Listed below are 9 crystals of four elements and their elastic constant C33, mean nearest-neighbour distance and density, each computed in the unnamed plane-wave code with HISS.

| crystal | structure | C33 (GPa) | mean nearest-neighbour distance (Å) | density (g/cm³) |
|---|---|---|---|---|
| Mg2GaAgTe4 | I-42m | 55.09 | 2.6851 | 4.77 |
| NaZn2AlTe4 | I-42m | 52.07 | 2.6697 | 4.62 |
| Sr2NiCuP2 | P-6m2 | 126.84 | 2.5887 | 4.93 |
| Ca6SiGeO2 | P4/mmm | 143.47 | 2.5442 | 2.98 |
| Mg2AlAgSe4 | I-42m | 66.08 | 2.4667 | 4.09 |
| HfTa2SiC4 | P3m1 | 291.06 | 2.0037 | 9.58 |
| HfZn2SiO6 | R3 | 299.94 | 1.8504 | 7.32 |
| Zn2SiSnO6 | R3 | 361.12 | 1.8494 | 6.46 |
| SiGeSn2O8 | I-4m2 | 475.79 | 1.7356 | 6.02 |

The lowest elastic constant C33 was calculated for NaZn2AlTe4, 52.07 GPa, whereas SiGeSn2O8 reaches the highest elastic constant C33 in the set, 475.79 GPa. The elastic constants C33 roughly run against the mean nearest-neighbour distances, with the lower elastic constants C33 found mostly among the crystals of larger mean nearest-neighbour distance. Compare Mg2GaAgTe4 and NaZn2AlTe4: the mean nearest-neighbour distance is larger for Mg2GaAgTe4 (2.6851 Å against 2.6697 Å), whereas the elastic constant C33 of Mg2GaAgTe4 is higher (55.09 GPa against 52.07 GPa). This does not follow the tendency. Separating the 5 crystals that contain silicon from the others gives mean elastic constants C33 of 314.28 GPa and 75.02 GPa, respectively.